Using LDA within GPAW, we calculated the densities of states near the Fermi level of 11 crystals that contain silicon. The results are collected in the table. The geometries used here were obtained from an earlier relaxation with r2SCAN. The mean atomic mass listed in the table is derived from the composition rather than from the calculations.

<table>
<tr><th>crystal</th><th>mean atomic mass (u)</th><th>DOS within 0.2 eV of the Fermi level (states/eV per atom)</th></tr>
<tr><td>Si7C (P-4m2)</td><td>26.08</td><td>0.05</td></tr>
<tr><td>Ti4Si3Ge (P2/m)</td><td>43.54</td><td>0.55</td></tr>
<tr><td>NbSi2 (P6_222)</td><td>49.69</td><td>0.38</td></tr>
<tr><td>RuMo2Si6 (P-3m1)</td><td>51.28</td><td>0.55</td></tr>
<tr><td>ZrSiGe (F222)</td><td>63.98</td><td>0.34</td></tr>
<tr><td>NiPd3Si3Ge (Pm)</td><td>66.85</td><td>0.29</td></tr>
<tr><td>ZrPdSi (P-62m)</td><td>75.24</td><td>0.45</td></tr>
<tr><td>CoNiPt2Si4 (Pm)</td><td>77.52</td><td>0.30</td></tr>
<tr><td>HfNiPt2Si4 (Pm)</td><td>92.46</td><td>0.43</td></tr>
<tr><td>Ni2Ir2SiGe3 (Pm)</td><td>93.48</td><td>0.27</td></tr>
<tr><td>TiTa3Si2 (Fmm2)</td><td>107.81</td><td>0.63</td></tr>
</table>

The density of states near the Fermi level ranges from 0.05 states/eV per atom for Si7C to 0.63 states/eV per atom for TiTa3Si2. The present results reveal no clear association between mean atomic mass and density of states near the Fermi level.